### Computed band gaps of crystals that contain iodine

We calculated the band gaps of 10 crystals that contain iodine with LDA. The runs were done in Quantum ESPRESSO. The table below collects the results. The crystal structures were relaxed beforehand with r2SCAN. The mean atomic mass follows from the composition. It is not an output of the calculations.

| crystal | band gap (eV) | mean atomic mass (u) |
|---|---|---|
| K2PbIF6 (Fm-3m) | 0.0 | 53 |
| TlGeI3 (R3m) | 1.0 | 132 |
| CsSnIBrCl (Pmmm) | 0.3 | 99 |
| CsSnI2Br (P4/mmm) | 0.3 | 117 |
| CsPbI3 (cubic perovskite) | 1.3 | 144 |
| YTi2S4I (P4/mmm) | 0.0 | 55 |
| Cs2ZrI6 (Fm-3m) | 1.7 | 124 |
| CsGeI2Br (P4/mmm) | 0.5 | 108 |
| InPbI3 (Cmcm) | 1.8 | 141 |
| KGeI3 (cubic perovskite) | 0.4 | 98 |

We observe a positive trend between the band gap and the mean atomic mass. Exceptions may occur. An exception appears for KGeI3 and CsSnI2Br. Their band gaps are 0.4 eV and 0.3 eV, so the band gap of KGeI3 is larger. Their mean atomic masses are 98 u and 117 u, so the mean atomic mass of KGeI3 is lower.